# Point defects in crystals that contain silicon: maximum shift of a host atom and outward shift of the neighbours

This covers 10 point defects in crystals that contain silicon. For each one the table gives maximum shift of a host atom and outward shift of the neighbours, calculated with GFN1-xTB in tblite 0.8.0.

```
crystal    crystal structure                                                                             defect  max. shift of a host atom (Å)  mean outward shift of neighbours (Å)
Si5Ge7Sn2               Imm2                                  Sn-on-Si antisite (site 1 of 3), cell of 28 atoms                           0.20                                   0.2
Si4Ge5Sn                Imm2                                  Sn-on-Si antisite (site 1 of 4), cell of 30 atoms                           0.21                                   0.2
SiGe3Sn2                P3m1                                                Ge-on-Si antisite, cell of 24 atoms                           0.04                                   0.0
Si2GeN4                 Imma                                N vacancy (next to 2 Ge and 2 Si), cell of 27 atoms                           0.18                                   0.0
SiGe                    Pmma                                                Si-on-Ge antisite, cell of 32 atoms                           0.04                                   0.0
Si3Ge                   Pmm2         Si-on-Ge antisite, +1% biaxial strain in the (100) plane, cell of 32 atoms                           0.06                                  −0.1
Si3Ge2Sn                Imm2                               Ge vacancy (next to 2 Ge and 2 Sn), cell of 29 atoms                           0.55                                  −0.3
Si4Ge3Sn                  Cm                               Si vacancy (next to 3 Si and 1 Sn), cell of 31 atoms                           1.35                                  −0.4
Si7Sn                     Pm  Si vacancy (site 2 of 7), −1% biaxial strain in the (001) plane, cell of 31 atoms                           1.62                                  −0.5
SiGe2Sn                   Cm                                         Si vacancy (site 3 of 3), cell of 23 atoms                           2.63                                  −0.6
```

If you sort by maximum shift of a host atom, the outward shift of the neighbours mostly drops as you go. A larger maximum shift of a host atom tends to mean a smaller outward shift of the neighbours. The trend breaks for the Sn-on-Si antisite in Si4Ge5Sn and the Si-on-Ge antisite in Si3Ge. Their maximum shifts of a host atom are 0.21 Å and 0.06 Å, their outward shifts of the neighbours 0.2 Å and −0.1 Å. So the Sn-on-Si antisite in Si4Ge5Sn has the larger maximum shift of a host atom but a larger outward shift of the neighbours. Group the crystals by whether they contain tin. The 7 that do have a mean maximum shift of a host atom of 0.94 Å. The others come to 0.09 Å.